We computed Poisson's ratio, formation energy, bulk modulus and phonon-limited electron mobility at 300 K with r2SCAN in VASP 6.6.1 for 6 crystals that contain indium, and the table gives the results. Mobilities combine HSE06 bands (VASP) with GGA electron–phonon couplings (Quantum ESPRESSO).

```
crystal    structure  Poisson's ratio  formation energy (eV/atom)  bulk modulus (GPa)  electron mobility at 300 K (cm²/(V s))
InO           I4/mmm             0.37                      -1.569                96.3                                  703.79
InAlN2        Pmc2_1             0.29                      -0.870               173.1                                  744.73
GaInP2         P-4m2             0.26                      -0.416                77.2                                 2502.09
AlIn2AsP2      I-4m2             0.28                      -0.474                72.1                                 2558.89
GaInAsP         Pmm2             0.26                      -0.402                71.0                                 4317.46
AlIn2Sb3        P3m1             0.28                      -0.233                47.9                                15965.81
```

There is a clear tendency in the table for a higher phonon-limited electron mobility at 300 K to come with a lower bulk modulus. Look at InAlN2 and InO to see that the rule is not strict: InAlN2 has a higher phonon-limited electron mobility at 300 K (744.73 cm²/(V s) against 703.79 cm²/(V s)), but a higher bulk modulus (173.1 GPa against 96.3 GPa). Looking at the bulk modulus, InAlN2 sits at the top with 173.1 GPa, while AlIn2Sb3 is at the bottom with 47.9 GPa.